# Crystals of space group P-62m compared by elastic constant C44, density and elastic constant C33

For 17 crystals of space group P-62m, the table gives elastic constant C44, density and elastic constant C33. Everything in it was computed with PET-MAD-S 1.6 in UPET 0.3.1.

| crystal | C44 (GPa) | density (g/cm³) | C33 (GPa) |
|---|---|---|---|
| Rb5AuSe3 | 0 | 3.8 | 18.9 |
| YMgAg | 29 | 5.3 | 54.8 |
| CaZrAg2Pb2 | 35 | 8.9 | 93.7 |
| Y3Ag3SiPb2 | 51 | 8.3 | 127.6 |
| Ga2InHg3C3 | 16 | 9.3 | 128.7 |
| ZrVRu | 31 | 8.0 | 140.2 |
| YAgGe | 58 | 7.2 | 145.0 |
| Na2V3TeS6 | 10 | 3.8 | 154.8 |
| ScTa5 | 8 | 13.8 | 223.6 |
| Ti3In3Ir2 | 69 | 10.2 | 238.3 |
| ScIrAs | 56 | 10.5 | 241.3 |
| LuRuB | 103 | 11.3 | 283.8 |
| Ga2InAu3C3 | 25 | 10.1 | 370.6 |
| ScRuB | 115 | 6.7 | 376.9 |
| TiRuC | 141 | 8.1 | 392.7 |
| HfRuC | 135 | 13.0 | 414.1 |
| TaNb4VN6 | 200 | 9.0 | 670.0 |

At the top end for elastic constant C33 is TaNb4VN6 with 670.0 GPa. At the bottom is Rb5AuSe3 with 18.9 GPa. Going up in elastic constant C44, the elastic constant C33 mostly goes up as well: a higher elastic constant C44 tends to come with a higher elastic constant C33. One exception is CaZrAg2Pb2 compared with ScTa5: the elastic constant C44 of CaZrAg2Pb2 is higher (35 GPa against 8 GPa), but its elastic constant C33 is lower, at 93.7 GPa against 223.6 GPa. YAgGe also goes against the trend when compared with Ga2InAu3C3. Its elastic constant C44 is higher at 58 GPa against 25 GPa, while its elastic constant C33 is lower at 145.0 GPa against 370.6 GPa.